Crystals that contain iron, calculated net spin moment per atom and density of states near the Fermi level

For 7 crystals that contain iron, the net spin moment per atom and density of states near the Fermi level were calculated with vdW-DF-cx. The calculations were run in SIESTA, and the results are collected in the table. All structures had been relaxed beforehand, with PBEsol.

```
crystal            net moment per atom (μB)  DOS within 0.2 eV of the Fermi level (states/eV per atom)
MnAlFe2 (Heusler)                       0.5                                                       0.59
Sr2FePbO6 (I4/m)                        0.3                                                       0.25
MnFeCo2Ni4 (Pmm2)                       1.3                                                       1.02
Fe6PdPt (P4/mmm)                        2.1                                                       1.12
Ca2FePbO6 (I4/m)                        0.2                                                       0.49
GaFe2Sb (Pmn2_1)                        0.9                                                       0.63
Fe4Co2NiPt (Cmmm)                       1.8                                                       1.07
```

The density of states near the Fermi level of Fe6PdPt, 1.12 states/eV per atom, is the highest value in the table. At the other end, 0.25 states/eV per atom is obtained for Sr2FePbO6. When the crystals are compared by density of states near the Fermi level, those with the higher values are mostly found to have a larger net spin moment per atom too. This does not hold for every pair. Ca2FePbO6 has a higher density of states near the Fermi level than Sr2FePbO6 (0.49 states/eV per atom against 0.25 states/eV per atom), but a smaller net spin moment per atom (0.2 μB against 0.3 μB).